**Computed gap between filled and empty levels and distance to the site's neighbours for point defects in crystals that contain oxygen**

Below, 6 point defects in crystals that contain oxygen are listed together with their gap between filled and empty levels and distance to the site's neighbours. All values were computed in the unnamed plane-wave code with r2SCAN+rVV10.

| crystal | crystal structure | defect | gap between filled and empty levels (eV) | mean distance to neighbours (Å) |
|---|---|---|---|---|
| Bi2TeO2 | I4/mmm | Sb-doped, cell of 25 atoms | 0.00 | 3.731 |
| LuYGa2O6 | Imm2 | 8.33% Cl | 0.00 | 2.482 |
| Ba2In2O5 | Ima2 | S-doped, cell of 36 atoms | 1.28 | 2.419 |
| PbO2 | Pa-3 | P-doped, cell of 24 atoms | 0.00 | 2.217 |
| MgZnGeSnO6 | R3 | Cd-doped, cell of 40 atoms | 3.02 | 2.138 |
| MoO3 | P2_1/m | N-doped, cell of 32 atoms | 1.46 | 1.990 |

Distance to the site's neighbours and gap between filled and empty levels are negatively correlated in this set: crystals whose distance to the site's neighbours is larger mostly have a smaller gap between filled and empty levels. The trend does not hold for S-doped Ba2In2O5 and P-doped PbO2. Although the distance to the site's neighbours of S-doped Ba2In2O5, 2.419 Å, is larger than that of P-doped PbO2, 2.217 Å, the gap between filled and empty levels of S-doped Ba2In2O5 (1.28 eV) is larger than that of P-doped PbO2 (0.00 eV).